## Comparing defect formation energy, outward shift of the neighbours and maximum shift of a host atom among point defects in crystals that contain oxygen

The table summarizes PBEsol results from GPAW 26.7.0 for the defect formation energy, outward shift of the neighbours and maximum shift of a host atom of 11 point defects in crystals that contain oxygen.

| crystal | crystal structure | defect | defect formation energy (eV) | mean outward shift of neighbours (Å) | max. shift of a host atom (Å) |
|---|---|---|---|---|---|
| ZrTiO4 | Pmc2_1 | Ti vacancy, cell of 23 atoms | 15.9 | 0.32 | 1.130 |
| FePO3 | R3m | Fe vacancy, cell of 39 atoms | 2.4 | 0.11 | 1.044 |
| KCu3O2 | R-3m | Cu vacancy, cell of 23 atoms | −0.3 | 0.29 | 1.008 |
| WO3 | P4/nmm | O vacancy (next to 1 W), cell of 31 atoms | 3.9 | 0.40 | 0.402 |
| SnSiO4 | Cmmm | O vacancy (3-fold site), cell of 23 atoms | 3.9 | 0.12 | 0.235 |
| HfGeO4 | Cmmm | Hf vacancy, −0.8% biaxial strain in the (010) plane, cell of 23 atoms | 15.4 | 0.06 | 0.218 |
| CaCd3O4 | P4/mmm | Ca vacancy, cell of 31 atoms | 8.3 | 0.14 | 0.207 |
| CaSeO4 | I4_1/a | Ca vacancy, cell of 23 atoms | 11.1 | 0.04 | 0.168 |
| ZnCdO2 | P4/mmm | Zn-on-Cd antisite, cell of 32 atoms | −0.9 | −0.11 | 0.116 |
| MgZnGe2O6 | R3 | Ge-on-Zn antisite, cell of 40 atoms | 2.1 | 0.10 | 0.099 |
| SnPbO3 | R3c | Sn-on-Pb antisite, cell of 30 atoms | 0.2 | −0.04 | 0.055 |

Among these crystals, the O vacancy in WO3 has the largest outward shift of the neighbours at 0.40 Å, while the Zn-on-Cd antisite in ZnCdO2 has the smallest at −0.11 Å. The maximum shift of a host atom and the outward shift of the neighbours tend to rise together, with a larger maximum shift of a host atom generally accompanied by a larger outward shift of the neighbours. Not every crystal follows this pattern. Compare the Fe vacancy in FePO3 and the O vacancy in WO3, whose maximum shift of a host atom values are 1.044 Å and 0.402 Å, respectively. Although the maximum shift of a host atom of the Fe vacancy in FePO3 is larger, its outward shift of the neighbours (0.11 Å) is smaller than that of the O vacancy in WO3 (0.40 Å). Likewise, the maximum shift of a host atom of the Ca vacancy in CaSeO4 (0.168 Å) is larger than that of the Ge-on-Zn antisite in MgZnGe2O6 (0.099 Å), even though the outward shift of the neighbours of the Ca vacancy in CaSeO4 is smaller: 0.04 Å against 0.10 Å. The energies below are for neutral defects, where atoms are exchanged with the pure elements.